Listed below are the volume per atom, density of states near the Fermi level and density of 9 crystals that contain rhodium. All values were calculated with r2SCAN in GPAW 26.7.0.

| crystal | structure | volume per atom (Å³) | DOS within 0.2 eV of the Fermi level (states/eV per atom) | density (g/cm³) |
|---|---|---|---|---|
| LaRh2Ge2 | I4/mmm | 18.76 | 0.513 | 8.7 |
| LaRhGe3 | I4mm | 19.85 | 0.312 | 7.7 |
| NbRh3 | Cu3Au type | 14.60 | 0.533 | 11.4 |
| CuRh2Sn | Heusler | 14.74 | 0.380 | 10.9 |
| Rh3Ge2Se2 | R-3m | 17.15 | 0.373 | 8.5 |
| RhRu2 | C2/c | 13.66 | 0.867 | 12.4 |
| Rh3Pb2S2 | R-3m | 19.14 | 0.526 | 9.8 |
| LaRhSn3 | I4mm | 25.13 | 0.341 | 7.9 |
| RhTe | NiAs type | 20.06 | 0.595 | 9.5 |

In general, the density is higher for crystals whose density of states near the Fermi level is higher. Compared with CuRh2Sn, RhTe has the higher density of states near the Fermi level (0.595 states/eV per atom against 0.380 states/eV per atom), yet its density is lower, at 9.5 g/cm³ against 10.9 g/cm³. For CuRh2Sn and Rh3Ge2Se2, the density of states near the Fermi level is almost the same (0.380 states/eV per atom, 0.373 states/eV per atom), while the density differs clearly (10.9 g/cm³, 8.5 g/cm³). The mean density is 8.1 g/cm³ for the 3 crystals that contain lanthanum and 10.4 g/cm³ for the others.